## Point defects in crystals that contain tin, computed change in volume per atom and distance to the site's neighbours

Below are change in volume per atom and distance to the site's neighbours of 12 point defects in crystals that contain tin. The values come from GFN1-xTB calculations run in tblite.

\begin{tabular}{lrrrr}
\hline
crystal & crystal structure & defect & change in volume (\%) & mean distance to neighbours (Å) \\
\hline
GeSn & wurtzite & 25\% Sb & 4.543 & 2.83 \\
Si3Ge4Sn & Amm2 & 6.25\% Bi, −2.4\% biaxial strain in the (010) plane & 1.758 & 2.69 \\
Si3Ge5Sn2 & R3m & Ga-doped, cell of 30 atoms & 0.621 & 2.54 \\
SiGe6Sn & P3m1 & P-doped, cell of 32 atoms & -0.214 & 2.53 \\
Si2Sn & Cm & Ga-doped, cell of 36 atoms & -0.245 & 2.54 \\
Si2GeSn & P-4m2 & Sb-doped, +0.75\% biaxial strain in the (001) plane, cell of 32 atoms & -0.309 & 2.62 \\
Ge7Sn & Cm & Ga-doped, cell of 32 atoms & -0.461 & 2.53 \\
Si5Sn3 & R3m & P-doped, +1.6\% biaxial strain in the (0001) plane, cell of 32 atoms & -0.647 & 2.45 \\
SiGe5Sn2 & P3m1 & 25\% In & -1.030 & 2.68 \\
SiSn & zinc blende & As-doped, cell of 32 atoms & -1.387 & 2.44 \\
Si4Ge3Sn & Pmm2 & 25\% P, +4.5\% biaxial strain in the (010) plane & -1.856 & 2.52 \\
SiGe2Sn & P3m1 & C-doped, cell of 36 atoms & -3.739 & 2.11 \\
\hline
\end{tabular}

Change in volume per atom is largest for GeSn with 25% Sb, at 4.543 %, and smallest for C-doped SiGe2Sn, at −3.739 %. A larger distance to the site's neighbours generally goes with a larger change in volume per atom, though not in every case. SiGe5Sn2 with 25% In and P-doped SiGe6Sn go against this tendency. SiGe5Sn2 with 25% In has the larger distance to the site's neighbours (2.68 Å against 2.53 Å), yet its change in volume per atom is smaller: −1.030 % against −0.214 %.